The table lists the band gap and electronic permittivity of 6 crystals that contain zinc, calculated with r2SCAN in the unnamed code. Before these calculations, the structures were relaxed with a different method, PBEsol. The mean atomic mass follows from the formula alone and does not come from the calculations.

| crystal | mean atomic mass (u) | band gap (eV) | electronic relative permittivity |
|---|---|---|---|
| K4ZnP2 (R-3m) | 40.5 | 1.396 | 4.246 |
| Zn2CdSe2S (P3m1) | 72.2 | 1.756 | 6.103 |
| Zn2SeS (P3m1) | 60.4 | 2.118 | 5.885 |
| Zn2SeS (P-4m2) | 60.4 | 2.234 | 5.901 |
| MgZnS2 (P-4m2) | 38.5 | 3.273 | 4.538 |
| Mg3ZnO4 (Cmmm) | 25.3 | 4.198 | 3.353 |

As a rule, the crystals with the higher mean atomic mass are also those whose electronic permittivity is higher. K4ZnP2 and MgZnS2 go against this tendency. The mean atomic mass of K4ZnP2 is higher (40.5 u against 38.5 u), while its electronic permittivity is lower: 4.246 against 4.538. Of the crystals in the table, Zn2CdSe2S has the highest electronic permittivity at 6.103, and Mg3ZnO4 has the lowest, at 3.353. The 3 crystals that contain selenium have a mean electronic permittivity of 5.963, compared with 4.046 for the others.